This table covers 8 crystals of two elements. The columns give minimum direct gaps, calculated with AM05 using Elk 10.4.9. The crystal structures were relaxed beforehand with LDA. Unlike the other columns, the mean atomic mass follows from the formula and was not calculated.

| crystal | structure | minimum direct gap (eV) | mean atomic mass (u) |
|---|---|---|---|
| CdTe | wurtzite | 0.9 | 120.00 |
| CdSe | wurtzite | 0.7 | 95.69 |
| AlSb | wurtzite | 1.0 | 74.37 |
| CdS | wurtzite | 1.3 | 72.23 |
| WO3 | ReO3 type | 1.7 | 57.96 |
| SiGe | zinc blende | 1.9 | 50.36 |
| Na2Se | antifluorite | 2.3 | 41.65 |
| Li2Se | antifluorite | 3.7 | 30.95 |

The largest minimum direct gap belongs to Li2Se. The smallest belongs to CdSe. Crystals with a larger minimum direct gap mostly have a lower mean atomic mass.

The tendency does not hold for CdTe and CdSe. CdTe has a larger minimum direct gap (0.9 eV vs. 0.7 eV). Its mean atomic mass is nonetheless higher (120.00 u vs. 95.69 u). In the series CdS 1.3 eV, CdSe 0.7 eV, CdTe 0.9 eV, one element moves down a group. The minimum direct gap does not change in one direction throughout. For the 4 crystals that have the wurtzite structure, the mean minimum direct gap is 1.0 eV. For the rest it is 2.4 eV.